## On the maximum zone-centre phonon frequency without LO shift and lattice parameter a of crystals with the half-Heusler structure

The table that follows gives calculated values of maximum zone-centre phonon frequency without LO shift and lattice parameter a for 13 crystals with the half-Heusler structure. All calculations were run in CP2K 2026.2 with LDA.

```
crystal  max. phonon at Γ, no LO shift (cm⁻¹)  a (Å)
MnCoTe                                    257  5.750
InNiSb                                    163  6.140
ZrCoP                                     311  5.598
FeNiSb                                    245  5.723
MnCoS                                     298  5.294
CsKTe                                      90  8.398
CsKS                                      163  7.613
ZrNiSn                                    233  6.006
TiNiGe                                    294  5.528
TiNiSi                                    354  5.460
MnCoSe                                    269  5.486
MnNiSb                                    247  5.772
NiSnSb                                    142  6.219
```

No crystal in the table exceeds CsKTe in lattice parameter a (8.398 Å), and none falls below MnCoS (5.294 Å). The table shows a general tendency for the maximum zone-centre phonon frequency without LO shift to decrease with increasing lattice parameter a, even if individual crystals depart from it. A comparison of ZrCoP with MnCoSe runs the other way. With 5.598 Å against 5.486 Å, the lattice parameter a of ZrCoP is larger, while its maximum zone-centre phonon frequency without LO shift, 311 cm⁻¹ against 269 cm⁻¹, is higher. Replacing one element by the next member below it in the same group, as in MnCoS 5.294 Å, MnCoSe 5.486 Å, MnCoTe 5.750 Å, raises the lattice parameter a at every step.